The following table holds the substitution energy, distance to the site's neighbours and maximum atomic spin moment of 6 point defects in crystals that contain oxygen. The values come from calculations in Quantum ESPRESSO 7.5 with PBEsol.

```
crystal	crystal structure	defect	substitution energy (eV)	mean distance to neighbours (Å)	max. spin moment of an atom (μB)
YClO	P4/nmm	N-doped, cell of 24 atoms	5.86	2.27	0.61
Al3GaO6	R3	Pb-doped, cell of 40 atoms	8.03	2.27	0.14
ZnCdSiO4	I2_12_12_1	P-doped, cell of 28 atoms	5.14	2.21	0.31
Cu2O	Pn-3m	Ni-doped, cell of 24 atoms	0.52	1.82	0.42
ZrTiPb2O6	P4mm	Cu-doped, cell of 30 atoms	2.28	1.97	0.54
ZrO2	I4_1/amd	Y-doped, cell of 30 atoms	2.84	2.22	0.09
```

The substitution energy ranges from 0.52 eV for Ni-doped Cu2O to 8.03 eV for Pb-doped Al3GaO6. The distance to the site's neighbours and the substitution energy tend to rise together: where the distance to the site's neighbours is larger, the substitution energy is mostly higher as well. Y-doped ZrO2 and P-doped ZnCdSiO4 depart from this tendency. The distance to the site's neighbours of Y-doped ZrO2 is larger (2.22 Å against 2.21 Å), but its substitution energy is lower (2.84 eV against 5.14 eV). The defects are neutral, and their energies are for atoms exchanged with the pure elements.